For 11 crystals with the cubic perovskite structure, the Poisson's ratio, bulk modulus and volume per atom were calculated with MACE-MPA-0 in MACE and collected in the table below.

| crystal | Poisson's ratio | bulk modulus (GPa) | volume per atom (Å³) |
|---|---|---|---|
| BaSnO3 | 0.2415 | 132.9 | 14.65 |
| AlInO3 | 0.2778 | 146.1 | 10.42 |
| HfSnO3 | 0.3114 | 165.2 | 14.21 |
| MgTiO3 | 0.3116 | 171.8 | 11.39 |
| SrTiO3 | 0.2423 | 173.9 | 12.26 |
| NaNbO3 | 0.2730 | 175.2 | 12.88 |
| LiNbO3 | 0.2992 | 177.4 | 12.75 |
| CaTiO3 | 0.2636 | 180.2 | 11.76 |
| TaPbO3 | 0.3484 | 180.7 | 13.73 |
| TiSnO3 | 0.3151 | 186.5 | 12.27 |
| CaTaO3 | 0.3665 | 193.6 | 13.00 |

Between the Poisson's ratio and the volume per atom, the table revealed no consistent tendency.